For 8 point defects in crystals that contain antimony, the maximum atomic spin moment, maximum gap near the Fermi level and substitution energy were calculated with r2SCAN+D3(BJ). The program used was the unnamed code. The table below shows the results.

```
crystal      crystal structure                      defect  max. spin moment of an atom (μB)  max. gap near the Fermi level (eV)  substitution energy (eV)
Sb2Te3                    R-3m  Cr-doped, cell of 35 atoms                               3.3                               0.221                      -0.6
Bi3SbTe3Se3                 Cm  Ti-doped, cell of 30 atoms                               0.8                               0.351                      -1.4
Mg2InSbN4               Pmn2_1  Ge-doped, cell of 32 atoms                               0.3                               1.616                       0.6
SbI3Cl8                    P-1  Se-doped, cell of 36 atoms                               0.4                               0.720                       1.4
K2TaSbO6                 Fm-3m   N-doped, cell of 40 atoms                               0.6                               2.419                       5.4
Sb2TeSe2                   R3m  Ti-doped, cell of 35 atoms                               0.9                               0.322                      -1.9
Sb2S3                     Pnma  Si-doped, cell of 40 atoms                               0.3                               0.941                       0.5
Sb2AsS2                   C2/m  Mn-doped, cell of 30 atoms                               4.1                               0.251                       0.0
```

Of all crystals in the table, N-doped K2TaSbO6 has the highest substitution energy and Ti-doped Sb2TeSe2 the lowest. The table shows a tendency for the maximum gap near the Fermi level to increase with the substitution energy. Some crystals do not fit this tendency. Cr-doped Sb2Te3 and Ti-doped Sb2TeSe2 do not follow this tendency. Cr-doped Sb2Te3 has the higher substitution energy (-0.6 eV against -1.9 eV), but its maximum gap near the Fermi level is smaller (0.221 eV against 0.322 eV). The mean substitution energy is -1.3 eV for the 3 crystals that contain tellurium and 1.6 eV for the crystals that do not.

Two conventions apply to the defect energies: the defects are neutral, and atoms are exchanged with the pure elements.